### Crystals of three elements: calculated volume per atom, formation energy, bulk modulus and Young's modulus

Calculations with PBE in the unnamed plane-wave code provide the volume per atom, formation energy, bulk modulus and Young's modulus of the 15 crystals of three elements compiled below.

| crystal | structure | volume per atom (Å³) | formation energy (eV/atom) | bulk modulus (GPa) | Young's modulus (GPa) |
|---|---|---|---|---|---|
| Zr3HfO8 | Immm | 13.0 | -3.3914 | 198.51 | 245.0 |
| AlSbO3 | cubic perovskite | 10.6 | -1.8164 | 188.03 | 281.0 |
| Sc4GaN5 | I4/mmm | 11.2 | -1.4829 | 196.00 | 344.3 |
| Ge3PbO8 | Cmmm | 10.9 | -1.3112 | 168.44 | 221.2 |
| La4BiSb3 | Pm-3m | 35.5 | -1.2215 | 50.84 | 71.0 |
| PbGeO3 | R32 | 13.5 | -1.1499 | 127.12 | 110.6 |
| ZrSnS4 | Imma | 24.5 | -0.9049 | 36.05 | 55.5 |
| Cd2TeSe | R3m | 32.9 | -0.5284 | 39.05 | 37.5 |
| Al2SbAs | R3m | 26.7 | -0.2929 | 56.09 | 83.2 |
| B2PN | P3m1 | 8.9 | -0.2302 | 213.70 | 429.2 |
| Ga2SbAs | R3m | 26.9 | -0.2242 | 50.97 | 80.5 |
| InCu2Ag | P4/mmm | 15.9 | 0.0500 | 99.68 | 69.8 |
| Si4GeSn | P3m1 | 23.3 | 0.1097 | 69.92 | 119.1 |
| Ag2CS3 | Cmc2_1 | 20.4 | 0.1282 | 25.89 | 24.0 |
| MoSiC2 | Ima2 | 11.8 | 0.3131 | 210.60 | 233.7 |

Across the table, Young's modulus and bulk modulus tend to increase together: crystals with a higher Young's modulus mostly have a higher bulk modulus. AlSbO3 and MoSiC2 run counter to this trend. The Young's modulus is 281.0 GPa for AlSbO3 and 233.7 GPa for MoSiC2, whereas the bulk modulus is 188.03 GPa and 210.60 GPa, so that the bulk modulus of AlSbO3 is lower despite its higher Young's modulus. The lowest Young's modulus in the table is that of Ag2CS3 (24.0 GPa), and the highest Young's modulus is that of B2PN (429.2 GPa).